Formation energy and longitudinal speed of sound of crystals that contain cadmium, calculated values

I computed the formation energy and longitudinal speed of sound for 10 crystals that contain cadmium with MACE-MPA-0, using MACE 0.3.16, and collect the results in the following table.

| crystal | formation energy (eV/atom) | longitudinal speed of sound (km/s) |
|---|---|---|
| ZnAl2Ga2CdO8 (Imm2) | -2.25 | 6.83 |
| Ca2ZnCdO4 (P-42m) | -2.13 | 5.14 |
| Cd2SiGeO6 (P2_1/c) | -1.73 | 6.98 |
| CdSnO3 (R3c) | -1.56 | 5.72 |
| CdSnH2O4 (Pm) | -1.45 | 5.31 |
| Cd2Bi2O7 (Fd-3m) | -1.04 | 4.70 |
| MnCd3Se4 (Pmm2) | -0.59 | 3.42 |
| Cd6SeS5 (P-3m1) | -0.50 | 4.26 |
| GdCdHg (P6_3/mmc) | -0.40 | 3.04 |
| CdTe (NiAs type) | -0.29 | 3.01 |

I find the highest formation energy for CdTe (-0.29 eV/atom) and the lowest for ZnAl2Ga2CdO8 (-2.25 eV/atom). In most cases, the crystal with the higher longitudinal speed of sound has the lower formation energy. One counterexample is CdSnO3 compared with Ca2ZnCdO4. Its longitudinal speed of sound is higher (5.72 km/s versus 5.14 km/s), while its formation energy is higher (-1.56 eV/atom versus -2.13 eV/atom). The 6 crystals that contain oxygen have a mean formation energy of -1.69 eV/atom. For the others the mean is -0.45 eV/atom.